Table of density of states near the Fermi level and mean nearest-neighbour distance for films that contain vanadium

Calculations with PBE in Quantum ESPRESSO gave the density of states near the Fermi level and mean nearest-neighbour distance shown here for 15 films that contain vanadium.

| crystal | crystal structure | film | DOS within 0.2 eV of the Fermi level (states/eV per atom) | mean nearest-neighbour distance (Å) |
|---|---|---|---|---|
| NbV(010) | Cmmm | 9.3 Å | 1.5 | 2.65 |
| YVSi2(010) | Pmc2_1 | 5.4 Å | 1.3 | 2.55 |
| VMoGe4(010) | P2_1/m | 3.4 Å | 1.3 | 2.53 |
| VNi4Mo(100) | C2/m | 6.3 Å | 0.9 | 2.50 |
| V2C(010) | Pbcn | 8.6 Å | 0.8 | 1.97 |
| V2CoRuSi2(100) | Pmn2_1 | 7.4 Å | 0.8 | 2.31 |
| NbVN2(11-20) | P3m1 | 9.3 Å | 0.8 | 1.90 |
| VCoP2(11-20) | P6_3/mmc | 8.2 Å | 0.7 | 2.22 |
| VSi(010) | Amm2 | 9.0 Å | 0.6 | 2.48 |
| VB(001) | Cmcm | 10.4 Å | 0.5 | 1.98 |
| VCoNiSi6(100) | I4mm | 7.2 Å | 0.5 | 2.34 |
| VO2(001) | P4_2/mnm | 7.1 Å | 0.5 | 1.83 |
| VWO4(100) | Cmmm | 10.0 Å | 0.4 | 1.90 |
| Ti2V3O10(001) | – | 7 Å, Ti at the surface | 0.4 | 1.85 |
| VMnO4(100) | Cmmm | 9.5 Å | 0.2 | 1.85 |

Crystals with a larger mean nearest-neighbour distance tend to have a higher density of states near the Fermi level. The tendency does not hold in every case. Compare VCoNiSi6(100) and NbVN2(11-20): the former has the larger mean nearest-neighbour distance (2.34 Å against 1.90 Å), but its density of states near the Fermi level is lower (0.5 states/eV per atom against 0.8 states/eV per atom).

The highest density of states near the Fermi level in the table belongs to NbV(010) (1.5 states/eV per atom), the lowest density of states near the Fermi level to VMnO4(100) (0.2 states/eV per atom). Mean density of states near the Fermi level: 0.4 states/eV per atom for the 4 crystals that contain oxygen, 0.9 states/eV per atom for the rest.